For 12 crystals of space group I-42d, the density, band gap and lattice parameter a were calculated with optB88-vdW using CP2K, and the results are collected in the following table. The column for mean atomic mass comes from the chemical formula alone and not from the calculations.

\begin{tabular}{lrrrr}
\hline
crystal & density (g/cm³) & mean atomic mass (u) & band gap (eV) & a (Å) \\
\hline
InAuTe2 & 6.72 & 142 & 0.00 & 6.5453 \\
AlAgTe2 & 5.09 & 98 & 1.01 & 6.4690 \\
GaCuTe2 & 5.58 & 97 & 0.00 & 6.1416 \\
ZnSnAs2 & 5.18 & 83 & 0.00 & 5.9703 \\
CdSiAs2 & 4.80 & 73 & 0.26 & 6.0112 \\
LiAlTe2 & 3.97 & 72 & 2.47 & 6.3726 \\
CdGeP2 & 4.36 & 62 & 0.48 & 5.8460 \\
GaAlAs2 & 4.30 & 62 & 0.89 & 5.7527 \\
LiAlSe2 & 3.41 & 48 & 3.02 & 5.8665 \\
LiGaS2 & 2.87 & 35 & 2.74 & 5.5819 \\
LiAlS2 & 2.06 & 25 & 3.64 & 5.5576 \\
SiO2 & 2.32 & 20 & 6.56 & 4.8457 \\
\hline
\end{tabular}

In general, the lattice parameter a is larger where the mean atomic mass is higher, with some exceptions. A case that does not fit is that of ZnSnAs2 and LiAlTe2. The mean atomic mass is 83 u for ZnSnAs2 and 72 u for LiAlTe2, and the lattice parameter a is 5.9703 Å and 6.3726 Å, so the crystal with the higher mean atomic mass here has the smaller lattice parameter a.